For 6 films with (001) faces, I ran PBE+D4 calculations in CP2K 2026.2 and collected the electron affinity, minimum direct gap and ionisation energy in the table below. These runs start from structures that had already been relaxed with PBEsol.

```
crystal      crystal structure    film  electron affinity (eV)  minimum direct gap (eV)  ionisation energy (eV)
SrO(001)             rock salt   7.7 Å                     1.0                    2.541                     3.5
Na2S(001)                 Pnma   8.3 Å                     1.9                    1.841                     3.8
AlN(001)             rock salt   4.0 Å                     1.9                    3.226                     5.1
Li2HIO(001)               Pnma   9.7 Å                     1.9                    3.879                     5.8
CsCNO(001)                Pnma  11.2 Å                     1.1                    4.523                     5.6
KF(001)              rock salt   5.3 Å                     0.8                    5.179                     5.9
```

There is a tendency for the minimum direct gap to be larger where the ionisation energy is higher. Na2S(001) has a higher ionisation energy than SrO(001) (3.8 eV vs. 3.5 eV), yet the minimum direct gap of Na2S(001) is smaller: 1.841 eV vs. 2.541 eV. Na2S(001) sits at the low end with a minimum direct gap of 1.841 eV, and KF(001) at the high end with 5.179 eV.